A look at band gap, mean nearest-neighbour distance and formation energy across crystals of space group R-3m that contain oxygen

So what's in the table: 14 crystals of space group R-3m that contain oxygen, with band gap, mean nearest-neighbour distance and formation energy for each, worked out using LDA in VASP.

```
crystal     band gap (eV)  mean nearest-neighbour distance (Å)  formation energy (eV/atom)
CoPdO2               0.00                               1.8923                     −1.1915
Mn2CO                0.00                               1.9924                     −0.6468
VOF                  0.58                               2.0412                     −2.6589
Mg3CdPb2O8           0.00                               2.0781                     −2.0057
MgZnO2               2.84                               2.0875                     −2.3788
AgBiO2               0.71                               2.0962                     −0.9376
K2TaNbO6             1.76                               2.1421                     −3.0054
ZrHfO4               3.43                               2.1608                     −3.9136
Hf2CO                0.00                               2.2394                     −2.0512
SrMgO2               3.43                               2.2686                     −2.9290
K2Sn2O3              0.78                               2.2787                     −1.7010
Ba2CuBrO2            2.20                               2.2974                     −2.2736
Rb2Sn2O3             0.75                               2.3093                     −1.6929
Sn2CO                0.00                               2.4002                      0.0961
```

Averaged over the 3 crystals that contain carbon, band gap comes to 0.00 eV. For all the others it's 1.50 eV. Band gap and formation energy mostly pull in opposite directions in this table. AgBiO2 and Mg3CdPb2O8 don't follow the trend. The band gap of AgBiO2 is 0.71 eV, that of Mg3CdPb2O8 0.00 eV, yet AgBiO2 has the higher formation energy: −0.9376 eV/atom against −2.0057 eV/atom. As a rule, LDA underestimates band gaps relative to measured values.